**Results for crystals that contain strontium, band gaps**

I calculated the band gaps of 12 crystals that contain strontium with rSCAN in VASP. The results are in the table. Before these calculations, the structures were relaxed with r2SCAN, a different method. The mean atomic masses are taken from the formulas and were not calculated.

| crystal | mean atomic mass (u) | band gap (eV) |
|---|---|---|
| Sr3Zr3In2C2 (P-4m2) | 79.0 | 0.000 |
| Ba2SrHf3O9 (Cmmm) | 69.4 | 4.211 |
| Sr2TaBiO6 (Amm2) | 66.1 | 3.655 |
| Sr3P4 (Fdd2) | 55.3 | 1.090 |
| Sr2RuS2O2 (Imm2) | 53.2 | 0.000 |
| SrLaCuO4 (I4mm) | 50.6 | 0.000 |
| Sr2ScTaO6 (P4/mmm) | 49.7 | 1.724 |
| SrCu2O2 (I4_1/amd) | 49.3 | 2.123 |
| BaSrTiNbO6 (Pmmm) | 46.2 | 0.000 |
| SrF2 (fluorite) | 41.9 | 7.519 |
| Sr2ZrTiO6 (Pmm2) | 41.0 | 2.825 |
| Sr2ZrTiO6 (P4mm) | 41.0 | 2.966 |

The band gap does not follow the mean atomic mass in any clear way in this set.